Calculated volume per atom and maximum zone-centre phonon frequency without LO shift of crystals of space group Amm2 that contain oxygen

Calculations with MACE-MPA-0 in MACE were carried out for 8 crystals of space group Amm2 that contain oxygen, and the resulting volume per atom and maximum zone-centre phonon frequency without LO shift are collected below. The column of mean atomic mass is derived from the chemical formula alone.

| crystal | volume per atom (Å³) | max. phonon at Γ, no LO shift (cm⁻¹) | mean atomic mass (u) |
|---|---|---|---|
| Be3HgO4 | 10.165 | 928 | 36.5 |
| CaTaNb2O6 | 12.738 | 702 | 50.3 |
| NaLaHf2O6 | 13.945 | 786 | 61.5 |
| NaLaTi2O6 | 11.987 | 782 | 35.4 |
| Ca2ScTaO6 | 13.535 | 807 | 40.2 |
| NaLaZr2O6 | 14.599 | 775 | 44.0 |
| Zr2TiPb3O9 | 14.507 | 771 | 66.4 |
| Hf2TlSbO6 | 14.626 | 698 | 77.9 |

- Crystals with a higher maximum zone-centre phonon frequency without LO shift tend to have a lower mean atomic mass, though not without exceptions.
- An exception is seen for NaLaHf2O6 and NaLaZr2O6: NaLaHf2O6 has the higher maximum zone-centre phonon frequency without LO shift of the two (786 cm⁻¹ against 775 cm⁻¹), yet its mean atomic mass is higher (61.5 u against 44.0 u).
- Although the maximum zone-centre phonon frequency without LO shift is almost equal for CaTaNb2O6 and Hf2TlSbO6 (702 cm⁻¹ against 698 cm⁻¹), the mean atomic mass differs clearly, at 50.3 u and 77.9 u.